### Shear modulus and elastic constant C33 in crystals that contain gold

Calculations with MACE-MPA-0 in MACE 0.3.16 gave the shear modulus and elastic constant C33 of 7 crystals that contain gold. The table shows the results.

| crystal | structure | shear modulus (GPa) | C33 (GPa) |
|---|---|---|---|
| GaAuGeTe4 | I-4 | 13.26 | 39.9 |
| AgAuPb4 | I422 | 10.16 | 62.6 |
| GaAuTe2 | R3m | 10.12 | 62.6 |
| Zn3Au | P-6m2 | 22.12 | 145.9 |
| Zn2NiAu | P4/mmm | 45.28 | 150.0 |
| InNi2AuSb | P3m1 | 38.73 | 191.1 |
| AlGa3Au4O8 | P-3m1 | 53.54 | 376.7 |

Crystals with a higher elastic constant C33 mostly have a higher shear modulus as well. GaAuTe2 and GaAuGeTe4 go against this trend. GaAuTe2 has the higher elastic constant C33 of the two, 62.6 GPa against 39.9 GPa. Yet its shear modulus is lower: 10.12 GPa against 13.26 GPa. The elastic constant C33 is highest for AlGa3Au4O8, at 376.7 GPa. It is lowest for GaAuGeTe4, at 39.9 GPa.